I calculated the volume per atom and formation energy of 8 crystals that contain phosphorus with MACE-MPA-0. The program used was MACE 0.3.16. The results are collected in the table.

```
crystal            volume per atom (Å³)  formation energy (eV/atom)
CsSnP (P4/nmm)                     44.2                      -0.106
NaSrP (P-62m)                      25.6                      -0.814
Y4P2S3 (P-6m2)                     25.0                      -1.543
Al4GaSb2AsP2 (C2)                  24.5                      -0.337
Th2P2SeS (P4mm)                    22.1                      -1.487
Sb4PClO4 (C2/m)                    19.0                      -0.991
Ga8P7N (Fm-3m)                     15.9                       0.019
ScCuP2 (P4/nmm)                    15.0                      -0.819
```

There is no obvious pattern linking the volume per atom to the formation energy in these data. The table spans values of the formation energy from -1.543 eV/atom to 0.019 eV/atom. The top value is found for Ga8P7N. The bottom value is found for Y4P2S3.